We calculated the minimum direct gaps of 6 crystals of four elements. The method was HSE03, and the program was VASP 6.6.1. The results are in the table. A prior relaxation with PBEsol supplied the crystal structures. The mean atomic mass was not a result of the calculations. It followed from the formula.

```
crystal,minimum direct gap (eV),mean atomic mass (u)
Rb2TeBr3Cl3 (R3m),3.036,71.62
KNa4AgSb2 (R-3m),1.425,60.31
Al6SbAs2P3 (C2),1.668,43.87
HfSi4GeN8 (Pm),3.992,33.97
MgCdHF3 (Cmcm),6.090,32.45
Si2SnCO8 (P-4m2),4.792,26.24
```

A higher mean atomic mass generally went with a smaller minimum direct gap. This was a tendency, not a strict rule. Compare Rb2TeBr3Cl3 with KNa4AgSb2. The mean atomic mass of Rb2TeBr3Cl3 was 71.62 u, that of KNa4AgSb2 was 60.31 u. The minimum direct gap came to 3.036 eV and 1.425 eV. So the minimum direct gap of Rb2TeBr3Cl3 was larger, against the tendency. The largest minimum direct gap belonged to MgCdHF3. It came to 6.090 eV. The smallest belonged to KNa4AgSb2, at 1.425 eV.